The table lists net spin moments per atom for 18 crystals that contain silver, calculated at the r2SCAN level with the unnamed plane-wave code. Values of mean atomic mass come from the chemical formula rather than from the calculations. Some of these crystals exist only on paper. Calculations of this kind leave open whether they can be made.

```json
[
  {"crystal": "Mn2AlAgO4 (I-42m)", "mean atomic mass (u)": 38.59, "net moment per atom (μB)": 1.250},
  {"crystal": "KMnAgCl6 (P312)", "mean atomic mass (u)": 46.07, "net moment per atom (μB)": 0.333},
  {"crystal": "Cu2Ag2TeO6 (C2/m)", "mean atomic mass (u)": 51.49, "net moment per atom (μB)": 0.000},
  {"crystal": "NdAgO2 (I4_1/amd)", "mean atomic mass (u)": 71.03, "net moment per atom (μB)": 0.750},
  {"crystal": "TiNb2Co4Ag (R-3m)", "mean atomic mass (u)": 72.16, "net moment per atom (μB)": 0.399},
  {"crystal": "CoNiCu4Ag2 (Pm)", "mean atomic mass (u)": 73.44, "net moment per atom (μB)": 0.332},
  {"crystal": "CoCu2Ag (P3m1)", "mean atomic mass (u)": 73.47, "net moment per atom (μB)": 0.498},
  {"crystal": "DyAgO2 (I4_1/amd)", "mean atomic mass (u)": 75.59, "net moment per atom (μB)": 1.252},
  {"crystal": "Fe2Co3Ag3 (P4mm)", "mean atomic mass (u)": 76.51, "net moment per atom (μB)": 1.443},
  {"crystal": "Nb3Co4Ag (R-3m)", "mean atomic mass (u)": 77.79, "net moment per atom (μB)": 0.518},
  {"crystal": "MnAg (CsCl type)", "mean atomic mass (u)": 81.40, "net moment per atom (μB)": 2.159},
  {"crystal": "Ti3Ag5 (Amm2)", "mean atomic mass (u)": 85.37, "net moment per atom (μB)": 0.438},
  {"crystal": "In4CoNi5AgPd (Pmm2)", "mean atomic mass (u)": 85.50, "net moment per atom (μB)": 0.227},
  {"crystal": "In4Co3Ni3AgPd (Pm)", "mean atomic mass (u)": 85.54, "net moment per atom (μB)": 0.485},
  {"crystal": "InCoAgSe3 (Cm)", "mean atomic mass (u)": 86.42, "net moment per atom (μB)": 0.500},
  {"crystal": "CuAgRhRu (F-43m)", "mean atomic mass (u)": 93.85, "net moment per atom (μB)": 0.807},
  {"crystal": "AgRu3 (Cu3Au type)", "mean atomic mass (u)": 102.77, "net moment per atom (μB)": 0.976},
  {"crystal": "InAgPdRe (F-43m)", "mean atomic mass (u)": 128.83, "net moment per atom (μB)": 0.650}
]
```

Among these crystals, the largest net spin moment per atom belongs to MnAg and the smallest net spin moment per atom to Cu2Ag2TeO6. In this set, net spin moments per atom and mean atomic masses vary without any clear connection. For the 3 crystals that contain manganese, the mean net spin moment per atom comes to 1.247 μB, while the other crystals give 0.618 μB. With net spin moments per atom of 1.250 μB and 1.252 μB, Mn2AlAgO4 and DyAgO2 are almost alike in net spin moment per atom, yet their mean atomic masses differ clearly: 38.59 u against 75.59 u.